Bulk modulus, shear modulus, magnetocrystalline anisotropy per volume and elastic constant C11 of crystals that contain iron

This table gives calculated bulk modulus, shear modulus, magnetocrystalline anisotropy per volume and elastic constant C11 for 10 crystals that contain iron. The calculations used PBEsol and were run in VASP 6.6.1.

```
crystal             bulk modulus (GPa)  shear modulus (GPa)  magnetic anisotropy per volume, positive for an easy axis (MJ/m³)  C11 (GPa)
FeNiPd2 (P4/mmm)                203.13                 87.4                                                              −0.48      284.1
FeNi3 (Cu3Au type)              222.31                106.8                                                              −0.08      312.7
FeCo (CsCl type)                215.35                 98.7                                                               0.00      290.5
TaFe3 (Cu3Au type)              246.21                 87.1                                                               0.00      302.9
NbFe3 (Cu3Au type)              233.86                 88.6                                                               0.00      295.3
Fe2CoGe (F-43m)                 225.74                 86.9                                                               0.00      284.8
MnFe (CsCl type)                257.77                112.4                                                               0.00      336.8
FePd3 (P4/mmm)                  198.29                 77.7                                                               0.11      339.6
FeCo2Ni (P4/mmm)                213.34                 86.8                                                               0.24      372.8
FePt (P4/mmm)                   234.01                110.3                                                              17.55      445.6
```

Ordering the crystals by rising magnetocrystalline anisotropy per volume puts them roughly in order of rising elastic constant C11 too. FeCo and FeNi3 run the other way. The magnetocrystalline anisotropy per volume of FeCo, at 0.00 MJ/m³, is higher than the -0.08 MJ/m³ of FeNi3, yet the elastic constant C11 of FeCo is lower, at 290.5 GPa against 312.7 GPa. Of all entries, FePt has the highest magnetocrystalline anisotropy per volume (17.55 MJ/m³) and FeNiPd2 the lowest magnetocrystalline anisotropy per volume (-0.48 MJ/m³).